The table below lists the density and lattice parameter a I have calculated so far for 7 crystals with the Heusler structure, using MACE-MPA-0 in MACE. Mean atomic masses follow from the formulas alone. They are not output of the calculations.

```
crystal,density (g/cm³),a (Å),mean atomic mass (u)
HfPt2Sn,15.46,6.6591,171.84
YCdAu2,11.49,7.0082,148.81
CoAg2Bi,10.30,6.7814,120.91
HfAlNi2,9.52,6.0846,80.71
LiPd2Sb,8.77,6.3718,85.39
ScZn2Ru,7.48,6.2635,69.20
Ti2AlMo,5.84,6.2894,54.67
```

Among these results, HfAlNi2 has the smallest lattice parameter a (6.0846 Å) and YCdAu2 the largest lattice parameter a (7.0082 Å). As far as I can see, the mean atomic mass tends to follow the lattice parameter a: where the lattice parameter a is larger, the mean atomic mass is usually higher too. The trend fails for Ti2AlMo and HfAlNi2. Ti2AlMo leads in lattice parameter a, 6.2894 Å to 6.0846 Å, and yet its mean atomic mass of 54.67 u is lower than the 80.71 u of HfAlNi2.